# Crystals of two elements: density of states near the Fermi level and formation energy

In this experiment 14 crystals of two elements were calculated with PBEsol in VASP, and their density of states near the Fermi level and formation energy are set out below. Mean atomic masses were obtained from the formulae rather than computed.

| crystal | structure | mean atomic mass (u) | DOS within 0.2 eV of the Fermi level (states/eV per atom) | formation energy (eV/atom) |
|---|---|---|---|---|
| Ta3Pt4 | I4/mmm | 189.02 | 0.5 | -0.67 |
| Ca3Hg2 | P4/mbm | 104.28 | 0.8 | -0.52 |
| AlRu | P2_13 | 64.03 | 0.8 | -0.45 |
| Nb2Se5 | P2/m | 82.95 | 0.6 | -0.39 |
| La8Se | P-62m | 132.25 | 1.4 | -0.37 |
| MgHg2 | I4/mmm | 141.83 | 0.3 | -0.22 |
| Re3B | Cmcm | 142.36 | 0.5 | -0.22 |
| LiAg2 | P2/m | 74.23 | 0.3 | -0.14 |
| Al3Cu2 | I4/mmm | 41.61 | 0.3 | -0.13 |
| Ni3C | R-3c | 47.02 | 0.6 | 0.01 |
| HgS | NiAs type | 116.33 | 0.2 | 0.03 |
| Ge5Sn3 | Cm | 89.91 | 0.1 | 0.09 |
| Si3C | Fmm2 | 24.07 | 0.3 | 0.24 |
| Au8S | Immm | 178.65 | 0.3 | 0.27 |

Sorting the table by formation energy shows the density of states near the Fermi level decreasing for the most part. A departure from this is found for La8Se and Ta3Pt4. Although the formation energy of La8Se is higher (-0.37 eV/atom versus -0.67 eV/atom), its density of states near the Fermi level is higher (1.4 states/eV per atom versus 0.5 states/eV per atom). A further exception is Ni3C: its formation energy of 0.01 eV/atom is higher than the -0.22 eV/atom of MgHg2, yet its density of states near the Fermi level of 0.6 states/eV per atom is higher than the 0.3 states/eV per atom of MgHg2. The highest formation energy belongs to Au8S (0.27 eV/atom) and the lowest to Ta3Pt4 (-0.67 eV/atom).